Using UPET, the mean nearest-neighbour distance and surface energy of 6 films that contain selenium were calculated with PET-OMat-S. The results are tabulated below.

```
crystal          crystal structure    film  mean nearest-neighbour distance (Å)  surface energy (J/m²)
ZrHfSe4(11-20)                R-3m   5.0 Å                                 2.64                 −0.184
CdHgSeS(11-20)                 R3m   4.3 Å                                 2.53                  0.166
PdSe2(001)                    Pa-3  12.5 Å                                 2.48                  0.199
Cd5Se2S3(11-20)                R3m   4.3 Å                                 2.52                  0.245
Ta4GaSe8(001)                F-43m  10.3 Å                                 2.51                  0.278
Ti3Se4(0001)                P6_3/m   7.1 Å                                 2.48                  0.669
```

At the top of the range in surface energy stands Ti3Se4(0001) with 0.669 J/m². At the bottom stands ZrHfSe4(11-20) with −0.184 J/m². Where the surface energy is higher, the mean nearest-neighbour distance is usually smaller. An exception is seen for Ta4GaSe8(001) and PdSe2(001): Ta4GaSe8(001) has the higher surface energy of the two (0.278 J/m² against 0.199 J/m²), yet its mean nearest-neighbour distance is larger (2.51 Å against 2.48 Å).